# Computed ionisation energy, band gap, electron affinity and surface energy for films with (0001) faces that contain oxygen

Listed below are the ionisation energy, band gap, electron affinity and surface energy of 10 films with (0001) faces that contain oxygen, as calculated with r2SCAN in VASP 6.6.1.

```
crystal       crystal structure    film  ionisation energy (eV)  band gap (eV)  electron affinity (eV)  surface energy (J/m²)
LuInO3(0001)                R-3   9.8 Å                   3.897            2.6                    1.31                   1.78
La2O3(0001)               P-3m1   6.2 Å                   5.796            4.4                    1.39                   0.80
LuOF(0001)                 R-3m  12.4 Å                   6.757            5.1                    1.70                   1.20
MgTiO3(0001)                R-3   9.2 Å                   6.040            4.1                    1.91                   1.22
TiZnO3(0001)                R-3   4.6 Å                   6.181            3.3                    2.89                   0.78
Sc2O3(0001)               P-3m1   5.5 Å                   7.406            4.5                    2.95                   0.65
Ga2O3(0001)                R-3c   9.0 Å                   7.024            3.5                    3.53                   1.27
SiO2(0001)               P3_221   5.5 Å                   8.595            4.2                    4.38                   2.58
GeO2(0001)               P3_221   5.7 Å                   8.452            2.7                    5.80                   1.91
MgCuO3(0001)                R-3   9.1 Å                   7.983            0.5                    7.52                   0.83
```

Crystals with a larger electron affinity mostly have a higher ionisation energy as well, though the rule does not hold for every pair. One exception is MgCuO3(0001): its electron affinity is larger than that of SiO2(0001) (7.52 eV against 4.38 eV), yet its ionisation energy is lower, at 7.983 eV against 8.595 eV.